SIESTA calculations with PBE provided the densities of states near the Fermi level of the 14 crystals of space group P-6m2 in the table. Structural relaxation preceded these calculations and was performed with PBEsol. The mean atomic mass is not a result of the calculations. It follows from the chemical formula.

| crystal | DOS within 0.2 eV of the Fermi level (states/eV per atom) | mean atomic mass (u) |
|---|---|---|
| BaLu2Zr | 1.18 | 144.6 |
| Nb3VN4 | 0.27 | 48.2 |
| TaCo6Mo | 0.96 | 78.8 |
| Li2NbAgO4 | 0.19 | 34.8 |
| Ti2GeO3 | 0.66 | 36.1 |
| CoNi4Pd5 | 1.69 | 82.6 |
| Hf2GeO3 | 0.60 | 79.6 |
| Sc2NiGeN4 | 0.58 | 34.7 |
| PtRu3 | 1.05 | 124.6 |
| Sc4CdPb | 1.37 | 83.2 |
| Cr3Te2Se | 0.36 | 81.7 |
| AlGaMo4C2 | 0.54 | 63.1 |
| Zr2GeO3 | 0.52 | 50.5 |
| Mn2CoNiGe2 | 0.74 | 62.1 |

The density of states near the Fermi level is highest for CoNi4Pd5, at 1.69 states/eV per atom, and lowest for Li2NbAgO4, at 0.19 states/eV per atom. The table shows a tendency for the mean atomic mass to rise with the density of states near the Fermi level. Ti2GeO3 and Cr3Te2Se are one exception. Ti2GeO3 has the higher density of states near the Fermi level of the two, 0.66 states/eV per atom compared with 0.36 states/eV per atom, while its mean atomic mass, 36.1 u, is lower than that of Cr3Te2Se, 81.7 u. Sc2NiGeN4 and Nb3VN4 also run counter to the tendency. Although Sc2NiGeN4 has the higher density of states near the Fermi level, at 0.58 states/eV per atom compared with 0.27 states/eV per atom, its mean atomic mass of 34.7 u is lower than the 48.2 u of Nb3VN4. Averaged over the 3 crystals that contain cobalt, the density of states near the Fermi level is 1.13 states/eV per atom. Over the other crystals it is 0.67 states/eV per atom. In the series Ti2GeO3 0.66 states/eV per atom, Zr2GeO3 0.52 states/eV per atom, Hf2GeO3 0.60 states/eV per atom, in which one element is replaced by the next member of its group, the density of states near the Fermi level does not change monotonically.